The minimum direct gaps given below for 10 crystals of three elements come from calculations with WC in SIESTA. The geometries used here come from earlier relaxations with PBEsol. Unlike the other columns, the mean atomic mass comes straight from the chemical formula and was not calculated.

```
crystal                    minimum direct gap (eV)  mean atomic mass (u)
CdPb5Te6 (C2/m)                                0.9                 159.5
LaAlO3 (cubic perovskite)                      3.6                  42.8
PbAsO3 (Fm-3m)                                 1.0                  66.0
Sr3SiS (P3m1)                                  0.7                  64.6
YAlO3 (Imma)                                   4.4                  32.8
ZrHfO4 (P2_1/c)                                3.6                  55.6
LuNbO4 (P2/c)                                  3.5                  55.3
Sc2InN3 (Immm)                                 1.6                  41.1
ZnSiO3 (C2/m)                                  3.0                  28.3
Li8SiO6 (P6_3cm)                               4.6                  12.0
```

On the whole, crystals with a higher mean atomic mass tend to have a smaller minimum direct gap, although the trend is not without exceptions. ZrHfO4 and Sc2InN3 run against this tendency. Although the mean atomic mass of ZrHfO4 is higher, 55.6 u as against 41.1 u, its minimum direct gap (3.6 eV) is larger than that of Sc2InN3 (1.6 eV). LaAlO3 likewise breaks the pattern when set beside ZnSiO3. With 42.8 u, its mean atomic mass is higher than the 28.3 u of ZnSiO3, but its minimum direct gap (3.6 eV) is larger than that of ZnSiO3 (3.0 eV). The mean minimum direct gap is 3.4 eV among the 7 crystals that contain oxygen and 1.1 eV among those that do not.